### Mean nearest-neighbour distance and density of crystals of space group Cm that contain arsenic

For 10 crystals of space group Cm that contain arsenic, the mean nearest-neighbour distance and density were computed at the PBEsol level with VASP 6.6.1. The results are collected in the table. Unlike the other values, the mean atomic mass follows from the chemical formula.

<table>
<tr><th>crystal</th><th>mean atomic mass (u)</th><th>mean nearest-neighbour distance (Å)</th><th>density (g/cm³)</th></tr>
<tr><td>Co2NiAs2Cl2</td><td>56.8</td><td>2.208</td><td>6.0</td></tr>
<tr><td>Al5Ga3As8</td><td>59.0</td><td>2.456</td><td>4.3</td></tr>
<tr><td>Al3Ga2InAsP5</td><td>47.1</td><td>2.382</td><td>3.6</td></tr>
<tr><td>Al5As4P</td><td>46.6</td><td>2.425</td><td>3.5</td></tr>
<tr><td>Al3Ga2InAs5P</td><td>61.7</td><td>2.438</td><td>4.4</td></tr>
<tr><td>Li4AsP3Se8</td><td>51.7</td><td>2.397</td><td>4.3</td></tr>
<tr><td>Al2B2AsN3</td><td>24.1</td><td>1.629</td><td>3.4</td></tr>
<tr><td>Al2Ga4Sb3As3</td><td>76.9</td><td>2.508</td><td>4.9</td></tr>
<tr><td>HfCrAs4</td><td>88.4</td><td>2.554</td><td>8.6</td></tr>
<tr><td>Ga4SbAs3</td><td>78.2</td><td>2.469</td><td>5.4</td></tr>
</table>

Where the mean atomic mass is higher, the density is, as a rule, higher too. This tendency is not followed by Al3Ga2InAs5P and Co2NiAs2Cl2. Although Al3Ga2InAs5P has the higher mean atomic mass (61.7 u against 56.8 u), its density is lower (4.4 g/cm³ against 6.0 g/cm³). The lower density of Al3Ga2InAs5P compared with Co2NiAs2Cl2, despite the heavier atoms of Al3Ga2InAs5P, results from its larger volume per atom, 23.2 Å³ against 15.7 Å³. Density being the mean atomic mass over the volume per atom, this difference in volume accounts for the result. The mean density amounts to 4.0 g/cm³ among the 6 crystals that contain aluminium and to 6.1 g/cm³ among the rest. Among the crystals listed, HfCrAs4 has the highest density, at 8.6 g/cm³, and Al2B2AsN3 the lowest, at 3.4 g/cm³.